## Results for crystals of space group R-3m: minimum direct gap, shear modulus, volume per atom and Debye temperature

Listed are 11 crystals of space group R-3m with their minimum direct gap, shear modulus, volume per atom and Debye temperature, as calculated in the unnamed code with r2SCAN.

```
crystal  minimum direct gap (eV)  shear modulus (GPa)  volume per atom (Å³)  elastic Debye temperature (K)
CsCd4P3                    0.324                   24                26.315                          237.1
NaSbSe2                    1.169                   25                25.839                          252.1
ZrSn3S8                    1.084                   27                23.831                          295.5
SiGe4                      0.659                   59                22.201                          410.6
SiGe                       0.816                   63                21.388                          474.2
KBiO2                      2.088                   41                17.419                          315.8
Sc3InN4                    2.028                  139                11.690                          734.3
AlIn3N4                    1.331                  115                11.523                          565.9
Sc3GaN4                    1.952                  130                10.868                          761.5
Sc3AlN4                    1.916                  159                10.597                          913.8
LiRhO2                     1.880                   57                 9.398                          477.2
```

A tendency showed between shear modulus and Debye temperature: the two mostly rose together. The comparison of SiGe4 with LiRhO2 ran the other way. With 59 GPa against 57 GPa, SiGe4 had the higher shear modulus, yet its Debye temperature of 410.6 K was lower than the 477.2 K of LiRhO2. The 3 crystals that contain scandium had a mean Debye temperature of 803.2 K, the others one of 378.6 K.